The following table gives band gaps for 10 crystals that contain scandium. The values were obtained from LAK calculations performed with VASP. The geometries were not optimised in these runs but taken from relaxations performed with r2SCAN. The mean atomic mass is not a calculated result but follows directly from the chemical formula.

\begin{tabular}{lrrr}
\hline
crystal & structure & band gap (eV) & mean atomic mass (u) \\
\hline
Lu3Sc5Te & P-62m & 0.00 & 97.5 \\
Sc3Ga2InN6 & C2 & 2.28 & 39.4 \\
Sc7InN8 & Cmmm & 0.86 & 33.8 \\
Sc3AlO6 & R-3 & 4.81 & 25.8 \\
Sc2FeGe2Sn4 & I4/mmm & 0.00 & 85.1 \\
CsScHf2O6 & Amm2 & 4.06 & 63.1 \\
Sc3Al2GaN6 & Amm2 & 2.25 & 28.5 \\
Sc2Ga4FeGe2 & I4/mmm & 0.00 & 63.3 \\
ScSbO3 & R3m & 4.00 & 42.9 \\
Sc8Te & P-62m & 0.00 & 54.1 \\
\hline
\end{tabular}

Crystals with a higher mean atomic mass tend to have a smaller band gap. The tendency does not hold for CsScHf2O6 compared with Sc7InN8. Although the mean atomic mass of CsScHf2O6 is higher, 63.1 u as opposed to 33.8 u, its band gap of 4.06 eV is larger than the 0.86 eV of Sc7InN8. Although their mean atomic mass is almost equal, at 63.1 u for CsScHf2O6 and 63.3 u for Sc2Ga4FeGe2, the two differ markedly in band gap: 4.06 eV against 0.00 eV.